Computed values of minimum direct gaps for crystals that contain lead

The following table contains minimum direct gaps for 13 crystals that contain lead. The values were calculated with SIESTA at the PBEsol level. The geometries used here had been relaxed with PBE. Unlike the other values, the mean atomic mass follows from the chemical formula.

| crystal | structure | minimum direct gap (eV) | mean atomic mass (u) |
|---|---|---|---|
| ZrAl2PbO6 | R32 | 2.831 | 44.8 |
| HfPbO3 | cubic perovskite | 2.367 | 86.7 |
| Pb2TeSe | R-3m | 0.634 | 155.2 |
| Sn2Pb3Te3Se2 | I4mm | 0.302 | 140.0 |
| PbZrO3 | cubic perovskite | 2.334 | 69.3 |
| Cs4PbCl6 | R-3c | 4.289 | 86.5 |
| CaZrSnPbO6 | F-43m | 3.063 | 55.3 |
| MnPbSe2 | I4_1/amd | 0.782 | 105.0 |
| Ta2Pb2O7 | Fd-3m | 1.634 | 80.8 |
| CaZr2PbO6 | P4/mmm | 2.782 | 52.6 |
| PbZrO3 | Amm2 | 2.809 | 69.3 |
| CaAl4PbTe8 | P422 | 1.621 | 98.3 |
| HfPbO3 | P4mm | 2.557 | 86.7 |

Where the mean atomic mass is higher, the minimum direct gap is, as a rule, smaller. This tendency is not followed by Cs4PbCl6 and CaZr2PbO6. Although Cs4PbCl6 has the higher mean atomic mass (86.5 u against 52.6 u), its minimum direct gap is larger (4.289 eV against 2.782 eV). Averaged over the 3 crystals that contain selenium, the minimum direct gap is 0.573 eV. For the other crystals the average is 2.629 eV.